Calculated volume per atom and formation energy of crystals of space group P4/mmm

The following data cover 12 crystals of space group P4/mmm. Their volume per atom and formation energy were calculated with PBEsol, using Quantum ESPRESSO. Mean atomic masses are taken from the formulae and do not come from the calculations.

| crystal | mean atomic mass (u) | volume per atom (Å³) | formation energy (eV/atom) |
|---|---|---|---|
| AuHg2 | 199.38 | 23.64 | 0.041 |
| NiPt6Si | 157.16 | 14.13 | −0.199 |
| Ta2Cu | 141.82 | 17.40 | 0.683 |
| CdPtTeSe | 128.52 | 21.66 | −0.163 |
| Cd3Ag2 | 110.59 | 18.55 | −0.052 |
| Ba2YBiO6 | 66.85 | 15.87 | −2.435 |
| MgZr2Ti | 63.66 | 20.89 | −0.002 |
| ZnCdSn2O4 | 59.90 | 13.80 | −0.917 |
| Ti2AlRh | 56.41 | 14.80 | −0.576 |
| BaTi2PbO6 | 53.63 | 12.32 | −2.803 |
| Ti2NbPbO6 | 49.18 | 11.40 | −2.070 |
| HfTiH4 | 38.40 | 7.75 | −0.603 |

- The volume per atom ranges from 7.75 Å³ for HfTiH4 to 23.64 Å³ for AuHg2.
- On the whole, a larger volume per atom goes with a higher mean atomic mass.
- Compare MgZr2Ti with NiPt6Si: the volume per atom is 20.89 Å³ for MgZr2Ti and 14.13 Å³ for NiPt6Si, so larger for MgZr2Ti, whereas the mean atomic mass of MgZr2Ti, 63.66 u, is lower than that of NiPt6Si, 157.16 u.
- The mean volume per atom is 13.43 Å³ for the 5 crystals that contain titanium and 17.86 Å³ for the remainder.

Not all of the crystals considered here are necessarily obtainable in practice, as calculations of this kind cannot show that. Some are purely hypothetical.